For 13 films with (001) faces, the mean nearest-neighbour distance and surface energy were calculated with MACE-MPA-0, using MACE. The results are collected in the following table.

```
crystal	crystal structure	film	mean nearest-neighbour distance (Å)	surface energy (J/m²)
Ti3O5(001)	Cmcm	5.0 Å	1.85	1.0
Y2O3(001)	P-42_1c	5.9 Å	2.09	1.2
SrIn2Pt(001)	Cmcm	8.0 Å	2.85	0.7
Mo2C(001)	Pbcn	10.4 Å	2.07	3.2
FeS(001)	Pnma	11.1 Å	2.21	0.4
MnGe(001)	P2_13	9.4 Å	2.46	1.2
TiCu4S4(001)	I-42m	10.5 Å	2.30	0.3
CrB(001)	Cmcm	8.7 Å	1.93	3.6
AlPd8(001)	I4/mmm	5.8 Å	2.70	1.5
CoNi(001)	Pmmn	17.1 Å	2.44	3.2
WMo(001)	P2_1/m	20.7 Å	2.70	3.2
ZrSi(001)	Cmcm	13.1 Å	2.57	1.9
TiO2(001)	I4_1/amd	9.7 Å	1.95	1.0
```

The values of the surface energy spanned the range between TiCu4S4(001), with 0.3 J/m², and CrB(001), with 3.6 J/m². Across these crystals, the surface energy did not follow the mean nearest-neighbour distance in any recognisable way. For MnGe(001) and CoNi(001), the mean nearest-neighbour distance was almost the same (2.46 Å and 2.44 Å), while the surface energy was not (1.2 J/m² and 3.2 J/m²).